**Computed band gap and mean nearest-neighbour distance of crystals that contain selenium**

We look at 18 crystals that contain selenium in this table. The band gap and mean nearest-neighbour distance were calculated with r2SCAN, using VASP. No calculation is behind the mean atomic mass. You can read it off the formula.

```
crystal        structure  mean atomic mass (u)  band gap (eV)  mean nearest-neighbour distance (Å)
Rb2CdSeSO6          R-3m                  44.6           3.97                                 1.94
LaTiSeO2          P4/mmm                  59.5           0.00                                 2.29
Co4Se5S3              R3                  60.6           0.00                                 2.33
Ba3SrH6Se12N2        P-6                  61.7           0.31                                 1.91
SiSe2               Pa-3                  62.0           0.00                                 2.52
Mg2Cd4Se3S3        P-3m1                  69.3           0.34                                 2.74
Y4P2Se3            P-6m2                  72.7           0.00                                 2.81
Cu3SbSe4            Pmm2                  78.5           0.00                                 2.41
Cd12Te2SeS9         P31m                  82.2           0.63                                 2.57
Ge6Te5Se              Cm                  96.1           0.59                                 2.76
GaInTeSe            Fmmm                  97.8           0.00                                 2.70
HfTiTe2Se2          P2/m                 106.6           0.00                                 2.67
TlAgSe2            I-42d                 117.5           0.00                                 2.65
Sn6Te5Se            C2/m                 119.1           0.00                                 3.10
Lu3AsSe3             R3m                 119.5           0.97                                 2.76
HgPbSeS           P4/mmm                 129.7           0.00                                 2.90
Hg4Te2SeS             Cm                 146.1           0.00                                 2.68
Hg5Te4Se             R3m                 159.2           0.00                                 2.80
```

- In most cases a higher mean atomic mass goes with a larger mean nearest-neighbour distance.
- Take TlAgSe2 and Y4P2Se3. The mean atomic mass of TlAgSe2 is higher, 117.5 u against 72.7 u. But its mean nearest-neighbour distance is smaller, 2.65 Å against 2.81 Å.
- Ba3SrH6Se12N2 and SiSe2 have nearly the same mean atomic mass, 61.7 u and 62.0 u. Their mean nearest-neighbour distance differs clearly: 1.91 Å against 2.52 Å.